The mean nearest-neighbour distance, heat capacity at 300 K and linear thermal expansion coefficient at 300 K of crystals of three elements from calculation

This table holds calculated mean nearest-neighbour distance, heat capacity at 300 K and linear thermal expansion coefficient at 300 K for 10 crystals of three elements. The calculations used PBEsol and were run in VASP.

```
crystal,mean nearest-neighbour distance (Å),isobaric heat capacity at 300 K (J/(K·mol of atoms)),linear thermal expansion at 300 K (×10⁻⁶/K)
KMgH3 (cubic perovskite),2.15,15,18.77
Li2GaRh (F-43m),2.56,22,14.38
LiBeAs (P4/nmm),2.42,21,18.94
BeHg3S4 (P-43m),2.28,22,5.35
MgCd2Se3 (P3m1),2.60,24,3.49
Al4As3N (P-43m),2.16,21,4.00
MgZnF4 (I4_1md),2.00,21,8.81
SrAl2Si2 (P-3m1),2.64,23,10.69
SrCaS2 (P4/mmm),2.91,24,13.96
FeAsS (P2_1/c),2.22,21,7.14
```

The mean nearest-neighbour distance and the heat capacity at 300 K tend to move together in this set: crystals with a larger mean nearest-neighbour distance usually have a higher heat capacity at 300 K. An exception to this is KMgH3. Its mean nearest-neighbour distance (2.15 Å) is larger than that of MgZnF4 (2.00 Å), yet its heat capacity at 300 K (15 J/(K·mol of atoms)) is lower than the 21 J/(K·mol of atoms) of MgZnF4. The mean nearest-neighbour distance hardly differs between KMgH3 (2.15 Å) and Al4As3N (2.16 Å), while the heat capacity at 300 K does: 15 J/(K·mol of atoms) against 21 J/(K·mol of atoms).